# Computed transverse speed of sound and elastic constant C44 of selected crystals that contain bismuth

For 11 crystals that contain bismuth, the transverse speed of sound and elastic constant C44 were calculated in the unnamed code with PBEsol. The results are tabulated here.

| crystal | structure | transverse speed of sound (km/s) | C44 (GPa) |
|---|---|---|---|
| ScFeBi2O6 | R3 | 2.3 | 40 |
| Li7BiO6 | R3 | 3.5 | 61 |
| LaPtBi | half-Heusler | 1.8 | 30 |
| Li2NbBiO6 | P4/m | 3.6 | 50 |
| Nb3Bi | Pm-3n | 2.6 | 59 |
| LaBiTeO2 | I4mm | 2.0 | 22 |
| BaBi | P-6m2 | 1.4 | 17 |
| CaLiBi | P4/nmm | 2.1 | 27 |
| InBi | zinc blende | 1.4 | 19 |
| NaZr2BiO6 | R3 | 3.1 | 61 |
| Gd4BiSbO4 | P4/mmm | 2.1 | 26 |

Of the listed crystals, 3 contain lithium. Their mean transverse speed of sound is 3.1 km/s, against 2.1 km/s for the remainder. Where the elastic constant C44 is higher, the transverse speed of sound is usually higher too. LaPtBi has a higher elastic constant C44 than Gd4BiSbO4 (30 GPa against 26 GPa). Its transverse speed of sound is nevertheless lower: 1.8 km/s against 2.1 km/s.